### Computed elastic constant C13 and mean nearest-neighbour distance for a set of crystals that contain sulfur

The table below lists the elastic constant C13 and mean nearest-neighbour distance of 7 crystals that contain sulfur, calculated with LDA in CP2K 2026.2.

```
crystal    structure  C13 (GPa)  mean nearest-neighbour distance (Å)
GaInS3           R3c      53.02                               2.3988
SnPb2Te2S      P-3m1      40.34                               3.0240
Zn2TeS           R3m      39.54                               2.3798
Cd2TeS           R3m      36.78                               2.5836
SiSnS4         P-4m2      17.80                               2.2694
SiS2          P3_221      17.18                               2.1298
Al2S3          P-3m1      10.18                               2.3399
```

On the whole, the elastic constant C13 tends to rise with the mean nearest-neighbour distance. For SnPb2Te2S and GaInS3 the pattern is reversed: SnPb2Te2S has the larger mean nearest-neighbour distance (3.0240 Å vs 2.3988 Å) but the lower elastic constant C13 (40.34 GPa vs 53.02 GPa). Of the crystals listed, SnPb2Te2S has the largest mean nearest-neighbour distance (3.0240 Å) and SiS2 the smallest (2.1298 Å).